Films with (001) faces that contain silver: surface energy and mean nearest-neighbour distance

For 12 films with (001) faces that contain silver, we calculated the surface energy and mean nearest-neighbour distance with PET-OMAD-S, running UPET. Here is what came out.

| crystal | crystal structure | film | surface energy (J/m²) | mean nearest-neighbour distance (Å) |
|---|---|---|---|---|
| AgP2(001) | P2_1/c | 14.2 Å | 1.1 | 2.2609 |
| Cu6Ag(001) | C2/m | 5.7 Å | 2.1 | 2.4774 |
| Cu2AgSn(001) | Cmcm | 4.4 Å | 0.9 | 2.6066 |
| CuAgSn(001) | I4/mmm | 13.3 Å | 0.7 | 2.6832 |
| Al3Ag(001) | C2/m | 14.4 Å | 1.0 | 2.7523 |
| AgAu4(001) | Immm | 7.4 Å | 1.2 | 2.7751 |
| AgAu6(001) | C2/m | 12.7 Å | 1.2 | 2.7813 |
| Ag2Au3(001) | Immm | 21.5 Å | 1.2 | 2.8260 |
| MgAg2(001) | Cmcm | 4.8 Å | 0.9 | 2.8292 |
| Ag(001) | fcc | 10.1 Å | 1.2 | 2.8416 |
| ZrAg(001) | P4/nmm | 19.6 Å | 2.3 | 2.8651 |
| AgAu2Sn(001) | Cmcm | 9.8 Å | 0.6 | 2.8780 |

The surface energy ranges from 0.6 J/m² for AgAu2Sn(001) up to 2.3 J/m² for ZrAg(001). Knowing the mean nearest-neighbour distance of a crystal in this table tells us little about its surface energy.